### Calculated volume per atom, maximum atomic spin moment and density for crystals that contain gallium

Listed here are 9 crystals that contain gallium with their volume per atom, maximum atomic spin moment and density. These are calculated values, obtained with PBE in GPAW 26.7.0, not measurements.

| crystal | volume per atom (Å³) | max. spin moment of an atom (μB) | density (g/cm³) |
|---|---|---|---|
| Ga2FeTe4 (P-42m) | 31.012 | 2.954 | 5.398 |
| Ga2CoTe4 (P-42m) | 30.241 | 1.878 | 5.560 |
| Mn2GaAg4Sn (R-3m) | 17.642 | 3.816 | 8.586 |
| V6GaPb (Pm-3) | 14.900 | 0.230 | 8.116 |
| Mn5Ga3 (P6_3/mcm) | 13.958 | 3.033 | 7.196 |
| GaFe3Mo3Ge (Pm) | 13.946 | 2.184 | 8.897 |
| GaInCo2Cu2 (P-6m2) | 13.591 | 1.105 | 8.746 |
| Mn2GaSi (Pmn2_1) | 13.148 | 2.252 | 6.558 |
| GaNi6Ge (P4/mmm) | 11.490 | 0.226 | 8.933 |

Of the crystals listed, Ga2FeTe4 has the largest volume per atom, at 31.012 Å³, and GaNi6Ge has the smallest volume per atom, at 11.490 Å³. The volume per atom and the density tend to run in opposite directions here. Where the volume per atom is larger, the density is mostly lower.

Compare Mn2GaAg4Sn with Mn2GaSi: the volume per atom of Mn2GaAg4Sn is larger (17.642 Å³ against 13.148 Å³), while its density is higher (8.586 g/cm³ against 6.558 g/cm³). This runs against the tendency. Mn2GaAg4Sn has more volume per atom than Mn2GaSi and is still denser. The heavier atoms of Mn2GaAg4Sn, with a mean mass of 91 u compared with 52 u, account for this, since density is mean atomic mass divided by volume per atom.